This section reports density, shear modulus and elastic constant C13 of 13 crystals of space group R-3c, computed with PET-MAD-S 1.6 in UPET.

```
crystal,density (g/cm³),shear modulus (GPa),C13 (GPa)
ScBS3,2.6,36.49,50.4
Al2S3,2.9,57.22,62.0
MgSiO3,3.2,62.28,44.9
VAl5,3.4,70.76,61.0
Sc2O3,3.9,86.77,110.9
ScBSe3,4.3,32.38,39.6
SO3,4.4,226.18,94.6
MgGeO3,4.4,66.45,46.8
Al2Te3,5.3,21.58,39.3
SeO3,5.6,151.14,91.4
TeO3,6.3,108.92,90.2
WO3,7.3,57.52,36.0
WSbAs3,8.2,30.26,77.5
```

In this table the elastic constant C13 is highest for Sc2O3 and lowest for WO3, with values of 110.9 GPa and 36.0 GPa. Crystals with a higher elastic constant C13 tend to have a higher shear modulus as well, though not in every case.

The tendency does not hold for WSbAs3 compared with MgSiO3. With a higher elastic constant C13 (77.5 GPa, against 44.9 GPa for MgSiO3), WSbAs3 has a lower shear modulus, 30.26 GPa against 62.28 GPa. A further exception is Al2S3. Its elastic constant C13 is higher than that of MgGeO3 (62.0 GPa against 46.8 GPa), yet its shear modulus is lower (57.22 GPa against 66.45 GPa).